## Lattice parameter a and density of crystals of space group Pn-3m that contain carbon

For 6 crystals of space group Pn-3m that contain carbon, the lattice parameter a and density given here were computed at the PBE level using VASP. The mean atomic mass column follows from the formula of each crystal and is included for reference.

| crystal | mean atomic mass (u) | a (Å) | density (g/cm³) |
|---|---|---|---|
| B3C2 | 11 | 3.98 | 3.0 |
| GaC2 | 31 | 4.47 | 3.5 |
| NbC2 | 39 | 4.67 | 3.8 |
| SnC2 | 48 | 4.82 | 4.2 |
| Sn2C | 83 | 5.10 | 6.2 |
| Sn2C3 | 55 | 5.37 | 5.9 |

Among the crystals listed, Sn2C3 has the largest lattice parameter a, at 5.37 Å, while B3C2 has the smallest, at 3.98 Å. There is a general tendency for the lattice parameter a to increase along with the density, with some departures from it.

The trend does not hold for Sn2C and Sn2C3. Although the density of Sn2C is higher (6.2 g/cm³ compared with 5.9 g/cm³), its lattice parameter a of 5.10 Å is smaller than the 5.37 Å of Sn2C3. Splitting the table by whether the crystals contain tin gives mean lattice parameters a of 5.10 Å for those 3 and 4.37 Å for the rest.